Computed density of states near the Fermi level and defect formation energy for tantalum vacancies

The density of states near the Fermi level and defect formation energy in this table came from PBE calculations run in Quantum ESPRESSO, one for each of the 16 tantalum vacancies.

```json
[
  {"crystal": "TaMo3N4", "crystal structure": "P-3m1", "defect": "Ta vacancy, cell of 31 atoms", "DOS within 0.4 eV of the Fermi level (states/eV per atom)": 0.388, "defect formation energy (eV)": 0.67},
  {"crystal": "TaSiSnC", "crystal structure": "Pmm2", "defect": "Ta vacancy, cell of 31 atoms", "DOS within 0.4 eV of the Fermi level (states/eV per atom)": 0.509, "defect formation energy (eV)": 0.75},
  {"crystal": "TaN", "crystal structure": "WC type", "defect": "Ta vacancy, cell of 35 atoms", "DOS within 0.4 eV of the Fermi level (states/eV per atom)": 0.198, "defect formation energy (eV)": 1.06},
  {"crystal": "TaMoN", "crystal structure": "P4/nmm", "defect": "Ta vacancy, cell of 23 atoms", "DOS within 0.4 eV of the Fermi level (states/eV per atom)": 0.383, "defect formation energy (eV)": 2.41},
  {"crystal": "TaSi2", "crystal structure": "Fddd", "defect": "Ta vacancy, cell of 35 atoms", "DOS within 0.4 eV of the Fermi level (states/eV per atom)": 0.313, "defect formation energy (eV)": 3.06},
  {"crystal": "TaMoN2", "crystal structure": "P3m1", "defect": "Ta vacancy (site 1 of 2), cell of 31 atoms", "DOS within 0.4 eV of the Fermi level (states/eV per atom)": 0.417, "defect formation energy (eV)": 3.17},
  {"crystal": "TaW", "crystal structure": "Cmmm", "defect": "Ta vacancy, cell of 31 atoms", "DOS within 0.4 eV of the Fermi level (states/eV per atom)": 0.744, "defect formation energy (eV)": 3.49},
  {"crystal": "TaWSi2C4", "crystal structure": "P3m1", "defect": "Ta vacancy, cell of 31 atoms", "DOS within 0.4 eV of the Fermi level (states/eV per atom)": 0.304, "defect formation energy (eV)": 3.56},
  {"crystal": "ZrTa2Si6", "crystal structure": "C222", "defect": "Ta vacancy, cell of 35 atoms", "DOS within 0.4 eV of the Fermi level (states/eV per atom)": 0.300, "defect formation energy (eV)": 3.96},
  {"crystal": "TaWC", "crystal structure": "P3m1", "defect": "Ta vacancy, cell of 26 atoms", "DOS within 0.4 eV of the Fermi level (states/eV per atom)": 0.442, "defect formation energy (eV)": 4.19},
  {"crystal": "TaNb3C3", "crystal structure": "R3m", "defect": "Ta vacancy, +1.5% biaxial strain in the (0001) plane, cell of 27 atoms", "DOS within 0.4 eV of the Fermi level (states/eV per atom)": 0.514, "defect formation energy (eV)": 4.26},
  {"crystal": "TaNbN2", "crystal structure": "Cm", "defect": "Ta vacancy (3-fold site), cell of 23 atoms", "DOS within 0.4 eV of the Fermi level (states/eV per atom)": 0.265, "defect formation energy (eV)": 4.33},
  {"crystal": "TaNbC2", "crystal structure": "P-6m2", "defect": "Ta vacancy, cell of 35 atoms", "DOS within 0.4 eV of the Fermi level (states/eV per atom)": 0.429, "defect formation energy (eV)": 4.79},
  {"crystal": "TaNb2WC2", "crystal structure": "P3m1", "defect": "Ta vacancy, cell of 23 atoms", "DOS within 0.4 eV of the Fermi level (states/eV per atom)": 0.444, "defect formation energy (eV)": 4.84},
  {"crystal": "HfTa2NbC3", "crystal structure": "R3m", "defect": "Ta vacancy (6-fold site), cell of 27 atoms", "DOS within 0.4 eV of the Fermi level (states/eV per atom)": 0.360, "defect formation energy (eV)": 5.39},
  {"crystal": "ZrTaC2", "crystal structure": "R-3m", "defect": "Ta vacancy, cell of 27 atoms", "DOS within 0.4 eV of the Fermi level (states/eV per atom)": 0.255, "defect formation energy (eV)": 6.37}
]
```

Here density of states near the Fermi level did not follow defect formation energy in either direction in any clear way. The Ta vacancy in ZrTaC2 stood out with the highest defect formation energy of the set, 6.37 eV, and the Ta vacancy in TaMo3N4 with the lowest defect formation energy, 0.67 eV.

The defects were neutral, and their energies were for atoms exchanged with the pure elements.